**Crystals that contain zirconium: calculated transverse speed of sound and volume per atom**

This memo covers 7 crystals that contain zirconium. For each one the table gives the transverse speed of sound and volume per atom, calculated with PBEsol in the unnamed plane-wave code. I cannot judge from these calculations whether each of these crystals can be made. Some exist only as calculated structures on paper.

```json
[
  {"crystal": "Zr4Ti4Cu3Ag", "structure": "I4mm", "transverse speed of sound (km/s)": 2.445, "volume per atom (Å³)": 17.3},
  {"crystal": "ZrTi3Co4Sb4", "structure": "P-43m", "transverse speed of sound (km/s)": 3.236, "volume per atom (Å³)": 16.9},
  {"crystal": "Zr3C2", "structure": "R-3c", "transverse speed of sound (km/s)": 3.557, "volume per atom (Å³)": 15.1},
  {"crystal": "ZrCdO3", "structure": "cubic perovskite", "transverse speed of sound (km/s)": 3.181, "volume per atom (Å³)": 13.7},
  {"crystal": "Zr2HfSi3N8", "structure": "P1", "transverse speed of sound (km/s)": 3.572, "volume per atom (Å³)": 11.6},
  {"crystal": "ZrGeO4", "structure": "P4/nbm", "transverse speed of sound (km/s)": 3.523, "volume per atom (Å³)": 10.3},
  {"crystal": "ZrGe2SnO8", "structure": "P-1", "transverse speed of sound (km/s)": 4.293, "volume per atom (Å³)": 10.0}
]
```

No crystal in the table exceeds ZrGe2SnO8 in transverse speed of sound (4.293 km/s), and none falls below Zr4Ti4Cu3Ag (2.445 km/s). The data show an inverse link between volume per atom and transverse speed of sound, although some crystals may not follow it. Not every crystal fits. Compared with ZrCdO3, ZrTi3Co4Sb4 has a larger volume per atom (16.9 Å³ versus 13.7 Å³) but a higher transverse speed of sound (3.236 km/s versus 3.181 km/s).